Mean nearest-neighbour distance, formation energy and density of states near the Fermi level for a set of crystals of space group P-6m2

This table holds calculated mean nearest-neighbour distance, formation energy and density of states near the Fermi level for 9 crystals of space group P-6m2. The calculations used r2SCAN+rVV10 and were run in VASP. The mean atomic mass is not a calculated result. It follows from the formula.

| crystal | mean nearest-neighbour distance (Å) | mean atomic mass (u) | formation energy (eV/atom) | DOS within 0.2 eV of the Fermi level (states/eV per atom) |
|---|---|---|---|---|
| MgSnTeSe | 2.72 | 87 | -0.463 | 0.5 |
| PtMoTe4 | 2.72 | 134 | -0.166 | 0.4 |
| HgPbSe2 | 2.70 | 141 | -0.183 | 0.1 |
| MoSnSe4 | 2.64 | 88 | -0.346 | 0.2 |
| ReTeS | 2.55 | 115 | -0.059 | 0.8 |
| SiPb2C | 2.41 | 114 | 1.693 | 0.5 |
| Al2B2SbN3 | 2.14 | 30 | 2.088 | 0.4 |
| SiGe2C | 2.11 | 46 | 1.255 | 0.2 |
| ScV2BrN2 | 2.10 | 42 | -1.142 | 0.7 |

The highest density of states near the Fermi level is found for ReTeS, with 0.8 states/eV per atom. The lowest is found for HgPbSe2, with 0.1 states/eV per atom. We find no clear trend of the mean nearest-neighbour distance with the density of states near the Fermi level in this set.

Whether every crystal here can be made is not shown by these calculations. Some are known only on paper.